## Calculated maximum atomic spin moment, maximum gap near the Fermi level and maximum shift of a host atom for nitrogen interstitials

The table contains 11 nitrogen interstitials together with their maximum atomic spin moment, maximum gap near the Fermi level and maximum shift of a host atom, which were calculated with PBE in VASP.

| crystal | crystal structure | defect | max. spin moment of an atom (μB) | max. gap near the Fermi level (eV) | max. shift of a host atom (Å) |
|---|---|---|---|---|---|
| AlN | wurtzite | N interstitial, cell of 49 atoms | 0.38 | 2.138 | 0.59 |
| LiZnN | half-Heusler | N interstitial, cell of 49 atoms | 0.32 | 0.380 | 0.72 |
| Si2GeN4 | I-42d | N interstitial, cell of 29 atoms | 0.32 | 1.141 | 0.91 |
| YN | zinc blende | N interstitial, cell of 33 atoms | 0.23 | 1.251 | 1.00 |
| InAlN2 | P3m1 | N interstitial, cell of 37 atoms | 0.40 | 0.313 | 0.69 |
| Al2GaInN4 | Pm | N interstitial, cell of 33 atoms | 0.43 | 0.527 | 0.76 |
| Al2GaBN4 | Aem2 | N interstitial, cell of 33 atoms | 0.46 | 0.994 | 0.64 |
| Sc4InN5 | Immm | N interstitial, cell of 31 atoms | 0.22 | 0.308 | 0.63 |
| ZrO2 | P4_2/mnm | N interstitial, cell of 25 atoms | 0.44 | 1.329 | 0.72 |
| Si3N4 | P6_3/m | N interstitial, cell of 29 atoms | 0.29 | 2.037 | 0.80 |
| ScAlGaN3 | P3m1 | N interstitial, cell of 37 atoms | 0.39 | 0.545 | 0.72 |

Sorting the crystals by maximum shift of a host atom did not bring them into any recognisable order of maximum gap near the Fermi level. The maximum gap near the Fermi level ranged from 0.308 eV for the N interstitial in Sc4InN5 to 2.138 eV for the N interstitial in AlN.